### Results for crystals of three elements: density of states near the Fermi level and density

We calculated the density of states near the Fermi level and density of 14 crystals of three elements. The calculations used LDA and were run in SIESTA 5.4.2. The mean atomic mass column is not computed. It is fixed by the chemical formula.

| crystal | structure | mean atomic mass (u) | DOS within 0.2 eV of the Fermi level (states/eV per atom) | density (g/cm³) |
|---|---|---|---|---|
| B4PN3 | P3m1 | 14.5 | 0.077 | 3.429 |
| Si2GeC | P-4m2 | 35.2 | 0.200 | 3.950 |
| GaCuO2 | R3m | 41.3 | 0.336 | 5.962 |
| Ni2RuSi6 | P-3m1 | 43.0 | 0.258 | 5.317 |
| HfV3Si4 | Pm | 55.5 | 0.727 | 6.777 |
| ZrCu2P2 | P-3m1 | 56.1 | 0.140 | 6.301 |
| BeGeAs2 | R3m | 57.9 | 0.046 | 4.965 |
| Li2InPd | F-43m | 58.8 | 0.360 | 6.392 |
| Ni3Cu3Sn2 | P-6m2 | 75.5 | 0.515 | 9.908 |
| Ni3PdSn4 | Pm | 94.7 | 0.285 | 9.527 |
| TaSbSe4 | Cm | 103.1 | 0.353 | 7.215 |
| TaGe2Sb | R3m | 112.0 | 0.571 | 9.245 |
| In2SnTe4 | R-3m | 122.7 | 0.357 | 6.809 |
| Co3Pt2W5 | P4/mmm | 148.6 | 0.620 | 18.407 |

The density of states near the Fermi level ranges from 0.046 states/eV per atom for BeGeAs2 to 0.727 states/eV per atom for HfV3Si4. The density and the density of states near the Fermi level tend to rise together. A higher density usually comes with a higher density of states near the Fermi level. Ni3PdSn4 and HfV3Si4 go against this. Ni3PdSn4 has a higher density (9.527 g/cm³ against 6.777 g/cm³), yet its density of states near the Fermi level is lower (0.285 states/eV per atom against 0.727 states/eV per atom). HfV3Si4 and In2SnTe4 are close in density, at 6.777 g/cm³ and 6.809 g/cm³. In density of states near the Fermi level they are far apart, at 0.727 states/eV per atom and 0.357 states/eV per atom.